# Exercise: comparing elastic constant C11, density of states near the Fermi level and elastic constant C44 across crystals of three elements

Using r2SCAN as implemented in the unnamed plane-wave code, the elastic constant C11, density of states near the Fermi level and elastic constant C44 were calculated for 8 crystals of three elements. The results are shown below.

| crystal | C11 (GPa) | DOS within 0.2 eV of the Fermi level (states/eV per atom) | C44 (GPa) |
|---|---|---|---|
| W3P2C (R32) | 439.22 | 0.396 | 191.7 |
| WMoC (I4_1md) | 677.08 | 0.370 | 162.1 |
| FeRu2Sn (Heusler) | 318.78 | 0.462 | 122.8 |
| Al2RhMo (P4/mmm) | 349.73 | 0.532 | 115.5 |
| ThOs2Ge2 (I4/mmm) | 277.43 | 0.489 | 82.8 |
| HfMoSi (P3m1) | 207.29 | 0.508 | 77.5 |
| Ti2NbPt (Heusler) | 297.49 | 1.020 | 54.0 |
| MgSn2Sb2 (R-3m) | 88.58 | 0.245 | 24.1 |

In this set, no crystal has an elastic constant C44 above that of W3P2C (191.7 GPa), and none has one below that of MgSn2Sb2 (24.1 GPa). As a rule, the elastic constant C11 and the elastic constant C44 rise together here, although the rule need not hold for every pair. Not every pair follows this. Although WMoC has a higher elastic constant C11 than W3P2C (677.08 GPa against 439.22 GPa), its elastic constant C44 is lower (162.1 GPa against 191.7 GPa).